The numbers below are calculated, not measured: density and minimum optical phonon frequency for 17 crystals of three elements, obtained with MACE-MPA-0 in MACE.

```
crystal,structure,density (g/cm³),min. optical phonon at Γ (cm⁻¹)
Al2CS,I-42d,2.699,148.3
MgSiN2,R3m,3.012,179.4
B4PN3,P-43m,3.167,367.2
GeC2O6,C2,3.698,154.1
MgTeO4,Cmcm,4.344,89.0
In3As2P,Imm2,5.096,59.2
Al7Cu4Ir,Pmmm,5.428,-82.9
CeAsO4,I4_1/a,5.819,98.2
In2TeS,R-3m,5.953,58.9
Hf3Sn3N8,R-3m,8.809,42.5
NbWSi2,Pmc2_1,9.310,34.7
Co2NiPd,P-6m2,9.567,95.7
TaMo7N8,P3m1,9.882,47.7
Y2InTl5,I4/mmm,10.127,32.9
Al6Au5Pd,C2/m,10.220,-78.4
TiReB,Fmmm,11.408,-275.6
Ta4CN3,P-3m1,14.916,52.4
```

In this set, B4PN3 has the highest minimum optical phonon frequency, 367.2 cm⁻¹, and TiReB the lowest, -275.6 cm⁻¹. On the whole, minimum optical phonon frequency and density move in opposite directions here. Where the minimum optical phonon frequency is higher, the density is usually lower. For Ta4CN3 and Al7Cu4Ir, the minimum optical phonon frequency is 52.4 cm⁻¹ and -82.9 cm⁻¹, and the density is 14.916 g/cm³ and 5.428 g/cm³. Here the crystal with the higher minimum optical phonon frequency has the higher density, against the tendency.

A quick word on the table: negative phonon frequencies are really imaginary frequencies, written with a minus sign by convention. Any such mode means that the structure isn't stable in this form.